### Crystals of three elements: minimum direct gaps

Calculated with rSCAN in GPAW, the minimum direct gaps of 16 crystals of three elements are collected in the table below. Structures used here come from an earlier relaxation with LDA. Unlike the other columns, the mean atomic mass comes from the formula rather than from the calculations.

| crystal | structure | mean atomic mass (u) | minimum direct gap (eV) |
|---|---|---|---|
| TiSi3C4 | P3m1 | 22.52 | 1.3 |
| TiGe3C4 | P3m1 | 39.23 | 1.7 |
| K5SeCl3 | P-62m | 42.31 | 1.1 |
| TaVO5 | Pm | 44.56 | 1.6 |
| BaTiO3 | Amm2 | 46.64 | 2.7 |
| ScTaO4 | P-4m2 | 48.32 | 3.5 |
| K2BrCl | R-3m | 48.39 | 5.5 |
| TaNbO5 | Pm | 50.55 | 3.0 |
| TaSbO5 | Pm | 54.67 | 2.9 |
| BaSnO3 | cubic perovskite | 60.81 | 2.4 |
| LuTaO4 | P-4m2 | 69.99 | 3.1 |
| K2PtBr6 | Fm-3m | 83.63 | 1.1 |
| Cs5SeCl3 | P-62m | 94.43 | 1.3 |
| Al2CdTe4 | I-4 | 96.68 | 2.3 |
| Ga2CdTe4 | I-4 | 108.89 | 1.7 |
| In2CdTe4 | I-4 | 121.78 | 1.3 |

Across this set, the mean atomic mass does not follow the minimum direct gap in any clear way.